This page gathers mean nearest-neighbour distance, work function and density of states near the Fermi level for 6 single layers that contain selenium. None of these numbers are measured. They come from PBE calculations run in VASP.

```
crystal    mean nearest-neighbour distance (Å)  work function (eV)  DOS within 0.2 eV of the Fermi level (states/eV per atom)
ZrHfNbSe6                                2.647                 5.1                                                      0.502
Nb3Se4                                   2.632                 5.2                                                      0.665
ZrTaMoSe6                                2.607                 5.0                                                      0.513
VSe2                                     2.495                 5.0                                                      0.483
VSnSe3S                                  2.481                 5.5                                                      0.460
TaAlSe2S2                                2.469                 5.6                                                      0.181
```

If you compare pairs of crystals, the one with the larger mean nearest-neighbour distance mostly also has the higher density of states near the Fermi level. Compare ZrHfNbSe6 with Nb3Se4: ZrHfNbSe6 has a larger mean nearest-neighbour distance (2.647 Å versus 2.632 Å), and still its density of states near the Fermi level of 0.502 states/eV per atom is lower than the 0.665 states/eV per atom of Nb3Se4. ZrHfNbSe6 comes out on top in mean nearest-neighbour distance, at 2.647 Å, while TaAlSe2S2 sits at the bottom with 2.469 Å.